**Computed values of electron affinity and minimum direct gap for films that contain oxygen**

The table below lists the electron affinity and minimum direct gap of 7 films that contain oxygen, as calculated with BLYP in VASP. The crystal structures had been relaxed with PBE before these calculations were made.

| crystal | crystal structure | film | electron affinity (eV) | minimum direct gap (eV) |
|---|---|---|---|---|
| HfGeO4(100) | Cmmm | 16.5 Å | 6.7 | 0.94 |
| In2Ge2O7(110) | C2/m | 15.9 Å | 5.8 | 1.63 |
| AgReO4(001) | I4_1/a | 5.8 Å | 5.0 | 2.45 |
| CO2(001) | P4_12_12 | 12.7 Å | 3.5 | 5.77 |
| MgZnO2(11-20) | P3m1 | 8.2 Å | 3.4 | 2.17 |
| ZrO2(100) | Pca2_1 | 10.6 Å | 3.2 | 3.74 |
| SiO2(100) | P4_12_12 | 7.6 Å | 2.2 | 5.71 |

- Crystals with a larger minimum direct gap are generally found to have a smaller electron affinity, although the trend is not followed in every case.
- Exceptions do occur. For CO2(001), a minimum direct gap of 5.77 eV is found together with an electron affinity of 3.5 eV, and for ZrO2(100), a minimum direct gap of 3.74 eV together with an electron affinity of 3.2 eV. Thus CO2(001) has the larger minimum direct gap, but its electron affinity is larger.
- At one end of the range lies CO2(001), whose minimum direct gap of 5.77 eV is the largest in the table. At the other end lies HfGeO4(100), with 0.94 eV.